This table holds 16 crystals that contain zirconium. Each row gives the Poisson's ratio and Young's modulus, calculated with PBEsol in the unnamed plane-wave code.

| crystal | structure | Poisson's ratio | Young's modulus (GPa) |
|---|---|---|---|
| Zr4CN3 | Pm-3m | 0.238 | 420 |
| Zr2RuC | P6_3/mmc | 0.311 | 215 |
| ZrCdO3 | cubic perovskite | 0.337 | 165 |
| MgZrN2 | P3m1 | 0.333 | 175 |
| ZrV2CN2 | Imm2 | 0.280 | 372 |
| ZrNbN2 | P4/nmm | 0.284 | 381 |
| ZrTaC2 | P4/mmm | 0.209 | 505 |
| Zr2TaNbN4 | P-6m2 | 0.261 | 437 |
| ZrAl6W | P4/mmm | 0.210 | 224 |
| ZrFe2 | cubic Laves | 0.314 | 196 |
| ZrHfAl4 | F-43m | 0.180 | 234 |
| ZrTa4C5 | C2/m | 0.216 | 547 |
| Sr2ZrPdO6 | Fm-3m | 0.274 | 234 |
| Zr3TiCo4Sb4 | P-43m | 0.265 | 213 |
| MgZr2IN3 | P4/mmm | 0.284 | 146 |
| MgZr2BrN3 | P4/mmm | 0.298 | 178 |

- The table shows a trend. The Poisson's ratio is usually lower in crystals whose Young's modulus is higher.
- ZrHfAl4 has a Young's modulus of 234 GPa and a Poisson's ratio of 0.180. Zr2TaNbN4 has a higher Young's modulus, 437 GPa. Its Poisson's ratio, 0.261, is nonetheless higher. This pair goes against the trend.
- ZrHfAl4 shows the lowest Poisson's ratio, 0.180. ZrCdO3 shows the highest, 0.337.

We cannot tell from these calculations whether all the crystals can be made. Some of them are so far only on paper.